**Table of volume per atom, bulk modulus and maximum zone-centre phonon frequency without LO shift for crystals of three elements**

Here we report calculated volume per atom, bulk modulus and maximum zone-centre phonon frequency without LO shift for 11 crystals of three elements. All values come from MACE-MPA-0 calculations run in MACE.

```
crystal,structure,volume per atom (Å³),bulk modulus (GPa),"max. phonon at Γ, no LO shift (cm⁻¹)"
TaNb3P4,C2,15.514,207.41,293.49
Al5Cu3Ru2,C2/m,13.327,155.99,358.45
V2ZnSe4,spinel,21.490,66.73,235.20
NaGaSi,P4/nmm,20.922,30.20,249.62
Al2Ni2Cu,P3m1,13.566,123.53,362.18
Al2Co3Au3,Fmmm,14.300,149.91,272.16
ZnSiO3,Imm2,9.164,193.60,835.72
BaCaAl8,Cmmm,22.416,54.25,332.49
AlCuAg,Imm2,14.724,98.47,230.37
Al5NiAg2,Pmm2,15.574,92.79,304.34
NiPd2Si6,Immm,15.415,142.04,314.76
```

As a rule, though not a strict one, the bulk modulus decreases as the volume per atom increases. One exception is given by TaNb3P4 and Al2Ni2Cu: the volume per atom is larger for TaNb3P4 (15.514 Å³) than for Al2Ni2Cu (13.566 Å³), while the bulk modulus is higher for TaNb3P4 (207.41 GPa) than for Al2Ni2Cu (123.53 GPa). At the top end of the bulk modulus values sits TaNb3P4 with 207.41 GPa. At the bottom end is NaGaSi with 30.20 GPa. TaNb3P4 (15.514 Å³) and Al5NiAg2 (15.574 Å³) match closely in volume per atom. Their bulk modulus, however, is 207.41 GPa and 92.79 GPa, respectively.